Below are the density and volume per atom of 11 crystals of space group P6/mmm that contain boron. We calculated them with SevenNet-0, using SevenNet 0.13.0. One column is different: the mean atomic mass is taken from the formula, not from the calculations.

```
crystal,density (g/cm³),volume per atom (Å³),mean atomic mass (u)
HfB2,11.1,9.96,67
FeB2,6.0,7.18,26
ZrB2,6.0,10.36,38
MnB2,5.7,7.48,26
AlB2,3.1,8.55,16
TiB2,4.5,8.59,23
YNi4B,7.4,12.45,56
LaLuRh6B4,10.0,13.54,81
TaB2,12.1,9.26,68
SrPt6B2,13.7,17.29,142
LaRh3B2,9.3,13.93,78
```

Compare the density with the mean atomic mass. In most cases the crystal whose density is higher also has the higher mean atomic mass. HfB2 is an exception. Its density is higher than that of LaRh3B2 (11.1 g/cm³ against 9.3 g/cm³). Yet its mean atomic mass is lower: 67 u against 78 u. Compare LaRh3B2 with HfB2. The first has heavier atoms but the lower density. The whole reason is the room they take up: 13.93 Å³ per atom, against 9.96 Å³. Density is mean atomic mass over volume per atom. Look at this series, where one element moves down a group: TiB2 4.5 g/cm³, ZrB2 6.0 g/cm³, HfB2 11.1 g/cm³. The density rises at every step.